**Calculated defect formation energy, outward shift of the neighbours, maximum shift of a host atom and density of states near the Fermi level for antimony vacancies in crystals that contain antimony**

Listed below are 14 antimony vacancies in crystals that contain antimony. Their defect formation energy, outward shift of the neighbours, maximum shift of a host atom and density of states near the Fermi level were calculated in the unnamed plane-wave code with r2SCAN.

```
crystal,crystal structure,defect,defect formation energy (eV),mean outward shift of neighbours (Å),max. shift of a host atom (Å),DOS within 0.4 eV of the Fermi level (states/eV per atom)
Sr3Zn4Sb4,Immm,"Sb vacancy (6-fold site), cell of 32 atoms",-1.2,-0.777,2.1,0.2
Mg6GaSb,Pmm2,"Sb vacancy, cell of 31 atoms",1.3,-0.059,0.2,0.4
Cu2Sb,P4/nmm,"Sb vacancy, cell of 23 atoms",1.7,-0.004,0.2,0.3
Sb3Te2,R-3m,"Sb vacancy (6-fold site), cell of 64 atoms",1.8,-0.070,0.1,0.6
Ga3InSb2As2,Pmm2,"Sb vacancy (next to 2 Ga and 2 In), cell of 31 atoms",2.1,-0.269,0.6,0.1
Ga4In2Sb3P3,Pmm2,"Sb vacancy (site 2 of 2), cell of 23 atoms",2.2,-0.306,0.6,0.2
Zr2Sb,I4/mmm,"Sb vacancy, cell of 29 atoms",2.4,-0.008,0.1,0.7
Ga4Sb2AsP,Cm,"Sb vacancy (site 2 of 2), cell of 31 atoms",2.5,-0.332,0.9,0.1
PtSb2,Pa-3,"Sb vacancy, cell of 23 atoms",2.7,-0.022,0.3,0.2
Pa3Sb4,I-43d,"Sb vacancy, cell of 27 atoms",3.0,0.036,0.3,2.5
SrPtSb,P-6m2,"Sb vacancy, +0.75% biaxial strain in the (0001) plane, cell of 23 atoms",3.1,0.176,0.2,0.5
LaSb,rock salt,"Sb vacancy, cell of 31 atoms",3.6,0.069,0.1,0.3
AlBSb2,R3m,"Sb vacancy (next to 1 Al and 3 B), cell of 27 atoms",3.8,0.247,0.6,0.2
ZrHfSbAs,P6_3mc,"Sb vacancy, cell of 31 atoms",3.8,0.048,0.1,0.4
```

On the whole, the higher the defect formation energy, the larger the outward shift of the neighbours. The Sb vacancy in Ga4Sb2AsP and the Sb vacancy in Cu2Sb go against this. The Sb vacancy in Ga4Sb2AsP has the higher defect formation energy (2.5 eV against 1.7 eV) but a smaller outward shift of the neighbours (−0.332 Å against −0.004 Å). Likewise, the Sb vacancy in Ga4In2Sb3P3 has a higher defect formation energy than the Sb vacancy in Mg6GaSb (2.2 eV against 1.3 eV) but a smaller outward shift of the neighbours (−0.306 Å against −0.059 Å).